Below are the density, minimum direct gap and formation energy of 9 crystals that contain yttrium, all calculated in Quantum ESPRESSO at the PBEsol level.

| crystal | density (g/cm³) | minimum direct gap (eV) | formation energy (eV/atom) |
|---|---|---|---|
| La3YSc4O12 (Im-3m) | 5.6 | 2.629 | -3.372 |
| YAlO3 (R-3) | 4.9 | 4.814 | -3.263 |
| RbYTiO4 (I4mm) | 4.4 | 2.644 | -2.899 |
| CsNaYTlCl6 (F-43m) | 3.7 | 4.265 | -1.956 |
| Na3YCl6 (Fm-3m) | 2.2 | 3.894 | -1.920 |
| YSc2AlN4 (I-4m2) | 4.7 | 0.319 | -1.653 |
| Y2ScInN4 (R3m) | 6.3 | 1.427 | -1.397 |
| YSc3Al3In2N9 (P31m) | 5.6 | 1.925 | -1.229 |
| Li4YNbN4 (P2/m) | 4.4 | 1.012 | -1.052 |

Crystals with a higher formation energy mostly have a smaller minimum direct gap. The trend fails for CsNaYTlCl6 against La3YSc4O12. With the higher formation energy (-1.956 eV/atom against -3.372 eV/atom), CsNaYTlCl6 has the larger minimum direct gap (4.265 eV against 2.629 eV). A further exception concerns YSc3Al3In2N9 and YSc2AlN4. Although the formation energy of YSc3Al3In2N9 is higher (-1.229 eV/atom against -1.653 eV/atom), its minimum direct gap is larger (1.925 eV against 0.319 eV).